The table below lists the maximum atomic spin moment and gap between filled and empty levels of 8 point defects in crystals that contain selenium, as I calculated them with PBE in SIESTA. All calculations start from structures that I relaxed earlier with r2SCAN.

\begin{tabular}{lrrrr}
\hline
crystal & crystal structure & defect & max. spin moment of an atom (μB) & gap between filled and empty levels (eV) \\
\hline
Mg2Cd2Te3Se & C2 & Bi-doped, cell of 32 atoms & 0.564 & 0.1 \\
Na2SeO4 & Fddd & Se vacancy, cell of 27 atoms & 1.466 & 2.0 \\
ZnAlInSe4 & I-4 & N-doped, cell of 35 atoms & 0.693 & 0.1 \\
Ge2Se3S & C2 & 8.33\% As & 0.683 & 0.5 \\
KFeSe2 & C2/c & Se vacancy, cell of 31 atoms & 3.078 & 0.4 \\
PtSn3SeS7 & R3m & As-doped, cell of 48 atoms & 0.479 & 0.1 \\
NaCrSe2 & R-3m & Cd-doped, cell of 28 atoms & 3.148 & 0.2 \\
Mg5Te3Se2 & C2/m & Mg vacancy (site 3 of 3), cell of 39 atoms & 0.000 & 0.0 \\
\hline
\end{tabular}

In most pairs of crystals, the one with the larger gap between filled and empty levels also has the larger maximum atomic spin moment. The tendency does not hold for the Se vacancy in Na2SeO4 and Cd-doped NaCrSe2. The gap between filled and empty levels of the Se vacancy in Na2SeO4 is larger (2.0 eV against 0.2 eV), but its maximum atomic spin moment (1.466 μB) is smaller than that of Cd-doped NaCrSe2 (3.148 μB). No crystal here has a maximum atomic spin moment above that of Cd-doped NaCrSe2 (3.148 μB) or below that of the Mg vacancy in Mg5Te3Se2 (0.000 μB).